## Calculated defect formation energy and density of states near the Fermi level for point defects in crystals that contain tin

With r2SCAN+D3(BJ) in GPAW, we calculate the defect formation energy and density of states near the Fermi level of 10 point defects in crystals that contain tin and list them below.

```
crystal,crystal structure,defect,defect formation energy (eV),DOS within 0.4 eV of the Fermi level (states/eV per atom)
NbSnSe4,P-3m1,"Sn vacancy, cell of 23 atoms",4.3,0.67
SnTe2,CdI2 type,"Sn-on-Te antisite, cell of 27 atoms",0.8,0.52
TaSnS4,P-3m1,"Sn-on-S antisite (next to 3 Ta), cell of 24 atoms",3.1,0.30
NbSnS4,P3m1,"Sn interstitial, cell of 25 atoms",0.6,0.29
Sn2TeSe2S,Pm,"S vacancy, cell of 23 atoms",1.8,0.28
TaSnSe4,P-3m1,"Sn interstitial, cell of 25 atoms",0.8,0.27
PtSnSe3S,P3m1,"H interstitial, cell of 25 atoms",0.6,0.27
PtSnSe4,P-3m1,"Sn-on-Se antisite (next to 3 Pt), cell of 24 atoms",0.8,0.26
HfSnTe3S,Pm,"Te vacancy (site 3 of 3), cell of 23 atoms",0.9,0.23
Ti2SnS6,P-31m,"Ti vacancy, cell of 26 atoms",5.7,0.10
```

In this table, the defect formation energy and the density of states near the Fermi level show no clear relation.